Calculated values (PBEsol, VASP 6.6.1) of the gap between filled and empty levels, maximum shift of a host atom and defect formation energy for 6 point defects in crystals that contain phosphorus follow.

| crystal | crystal structure | defect | gap between filled and empty levels (eV) | max. shift of a host atom (Å) | defect formation energy (eV) |
|---|---|---|---|---|---|
| Ga2AsP | P3m1 | As-on-P antisite (site 3 of 3), cell of 36 atoms | 0.892 | 0.065 | 0.161 |
| AlGa4AsP4 | Cm | As-on-P antisite (site 1 of 4), cell of 30 atoms | 1.369 | 0.070 | 0.244 |
| GaIn5P6 | P3m1 | Ga-on-P antisite (site 1 of 6), cell of 36 atoms | 0.000 | 0.139 | 2.112 |
| KPH2SO3 | Cm | H vacancy, cell of 31 atoms | 0.025 | 0.309 | 2.437 |
| Ga3As2P | P3m1 | P-on-Ga antisite (site 3 of 6), cell of 36 atoms | 0.000 | 0.106 | 2.452 |
| Ga4In2AsP5 | Pm | P vacancy (site 5 of 5), cell of 23 atoms | 0.000 | 0.394 | 2.491 |

The tendency is clear but not strict: a higher defect formation energy usually means a smaller gap between filled and empty levels. An exception: the As-on-P antisite in AlGa4AsP4, with defect formation energy 0.244 eV, has a gap between filled and empty levels of 1.369 eV, while the As-on-P antisite in Ga2AsP, with defect formation energy 0.161 eV, has 0.892 eV. So the As-on-P antisite in AlGa4AsP4 has the higher defect formation energy, but its gap between filled and empty levels is larger. Only neutral defects are considered, and atoms are taken from or given to the pure elements.